## Calculated lattice parameter a and density of crystals with the rock-salt structure

For 8 crystals with the rock-salt structure, the table gives the lattice parameter a and density. The calculations used PBEsol as implemented in VASP. The column for mean atomic mass is derived from the formula alone.

```
crystal,a (Å),mean atomic mass (u),density (g/cm³)
LiF,4.008,12.97,2.67
SiC,4.037,20.05,4.04
AlCu,4.989,45.26,4.84
CsN,5.715,73.46,5.23
AlCo,4.734,42.96,5.38
NiSi,4.684,43.39,5.61
EuSe,6.006,115.47,7.08
ZrN,4.555,52.62,7.40
```

In general, a higher mean atomic mass goes with a higher density, with some exceptions. An exception is AlCu. Its mean atomic mass is higher than that of AlCo (45.26 u against 42.96 u), but its density is lower: 4.84 g/cm³ against 5.38 g/cm³. The atoms of AlCu occupy more space than those of AlCo (15.5 Å³ and 13.3 Å³). This explains why AlCu is the less dense crystal even though its atoms are heavier.